Listed: formation energy, Young's modulus, bulk modulus and minimum optical phonon frequency of 9 crystals that contain lead, computed with SevenNet-0+D3(BJ) in SevenNet 0.13.0.

```json
[
  {"crystal": "ZrAl2PbO6", "structure": "P4/mmm", "formation energy (eV/atom)": -2.615, "Young's modulus (GPa)": 268.2, "bulk modulus (GPa)": 210, "min. optical phonon at Γ (cm⁻¹)": -220.52},
  {"crystal": "SrZr2PbO6", "structure": "Cmmm", "formation energy (eV/atom)": -2.927, "Young's modulus (GPa)": 204.8, "bulk modulus (GPa)": 154, "min. optical phonon at Γ (cm⁻¹)": -90.32},
  {"crystal": "SiSnPb2O8", "structure": "Cmm2", "formation energy (eV/atom)": -1.510, "Young's modulus (GPa)": 181.3, "bulk modulus (GPa)": 153, "min. optical phonon at Γ (cm⁻¹)": 42.18},
  {"crystal": "Ba3ZrPb2O9", "structure": "P-3m1", "formation energy (eV/atom)": -2.343, "Young's modulus (GPa)": 168.3, "bulk modulus (GPa)": 116, "min. optical phonon at Γ (cm⁻¹)": -80.61},
  {"crystal": "Sr2SnPbO6", "structure": "C2/m", "formation energy (eV/atom)": -2.111, "Young's modulus (GPa)": 130.7, "bulk modulus (GPa)": 127, "min. optical phonon at Γ (cm⁻¹)": 56.62},
  {"crystal": "La2ZrPbO6", "structure": "P2_1/c", "formation energy (eV/atom)": -2.940, "Young's modulus (GPa)": 90.2, "bulk modulus (GPa)": 83, "min. optical phonon at Γ (cm⁻¹)": -51.77},
  {"crystal": "Zn2PbO4", "structure": "spinel", "formation energy (eV/atom)": -1.182, "Young's modulus (GPa)": 82.5, "bulk modulus (GPa)": 138, "min. optical phonon at Γ (cm⁻¹)": 89.79},
  {"crystal": "In2Pb2O5", "structure": "Ima2", "formation energy (eV/atom)": -1.356, "Young's modulus (GPa)": 77.1, "bulk modulus (GPa)": 74, "min. optical phonon at Γ (cm⁻¹)": 47.47},
  {"crystal": "ZrPbI2O2", "structure": "P4mm", "formation energy (eV/atom)": -1.920, "Young's modulus (GPa)": 55.0, "bulk modulus (GPa)": 42, "min. optical phonon at Γ (cm⁻¹)": 51.45}
]
```

The highest formation energy is found for Zn2PbO4 (-1.182 eV/atom), the lowest for La2ZrPbO6 (-2.940 eV/atom). A higher minimum optical phonon frequency mostly goes with a higher formation energy here. Compare Sr2SnPbO6 (minimum optical phonon frequency 56.62 cm⁻¹, formation energy -2.111 eV/atom) with SiSnPb2O8 (minimum optical phonon frequency 42.18 cm⁻¹, formation energy -1.510 eV/atom). Sr2SnPbO6 has the higher minimum optical phonon frequency, yet the lower formation energy. One more exception concerns La2ZrPbO6 and ZrAl2PbO6. The minimum optical phonon frequency is higher for La2ZrPbO6 (-51.77 cm⁻¹) than for ZrAl2PbO6 (-220.52 cm⁻¹), while the formation energy of La2ZrPbO6 (-2.940 eV/atom) is lower than that of ZrAl2PbO6 (-2.615 eV/atom). Averaged over the 5 crystals that contain zirconium, the formation energy is -2.549 eV/atom. Over the remaining crystals it is -1.540 eV/atom.

Imaginary phonon frequencies are entered as negative numbers. Where one appears, the structure is not stable in this form. Calculations of this kind do not show whether all of these crystals can be made. Some exist only on paper.